Crystals that contain nitrogen, formation energy, mean nearest-neighbour distance and density of states near the Fermi level

For 12 crystals that contain nitrogen I computed the formation energy, mean nearest-neighbour distance and density of states near the Fermi level using r2SCAN as implemented in the unnamed code. The values are collected below.

<table>
<tr><th>crystal</th><th>structure</th><th>formation energy (eV/atom)</th><th>mean nearest-neighbour distance (Å)</th><th>DOS within 0.2 eV of the Fermi level (states/eV per atom)</th></tr>
<tr><td>VAlAsN</td><td>P3m1</td><td>-0.5192</td><td>2.046</td><td>0.29</td></tr>
<tr><td>VRuN2</td><td>P-6m2</td><td>-0.2198</td><td>2.062</td><td>0.72</td></tr>
<tr><td>Ti2MoN3</td><td>I4/mmm</td><td>-1.3618</td><td>2.109</td><td>0.49</td></tr>
<tr><td>VW2N3</td><td>P-6m2</td><td>-0.6027</td><td>2.136</td><td>0.47</td></tr>
<tr><td>ZrMo2CN2</td><td>P3m1</td><td>-0.5929</td><td>2.171</td><td>0.48</td></tr>
<tr><td>Nb2W2CN3</td><td>P3m1</td><td>-0.7109</td><td>2.173</td><td>0.26</td></tr>
<tr><td>ZrNb2RuN4</td><td>P-6m2</td><td>-0.8141</td><td>2.199</td><td>0.46</td></tr>
<tr><td>TiTa2N</td><td>P4/nmm</td><td>-0.8793</td><td>2.220</td><td>0.55</td></tr>
<tr><td>ZrHfNb2N4</td><td>Cmmm</td><td>-1.5117</td><td>2.229</td><td>0.43</td></tr>
<tr><td>Hf2TaWN2</td><td>P4mm</td><td>-0.5276</td><td>2.251</td><td>0.80</td></tr>
<tr><td>Zr3HfN4</td><td>P-6m2</td><td>-1.8945</td><td>2.282</td><td>0.27</td></tr>
<tr><td>Y4HfN5</td><td>I4/m</td><td>-1.9823</td><td>2.336</td><td>0.14</td></tr>
</table>

I see the formation energy and the mean nearest-neighbour distance moving in opposite directions in most cases: a crystal with a higher formation energy usually has a smaller mean nearest-neighbour distance. An exception I find is Hf2TaWN2, whose formation energy (-0.5276 eV/atom) is higher than that of Ti2MoN3 (-1.3618 eV/atom) while its mean nearest-neighbour distance (2.251 Å) is larger than that of Ti2MoN3 (2.109 Å).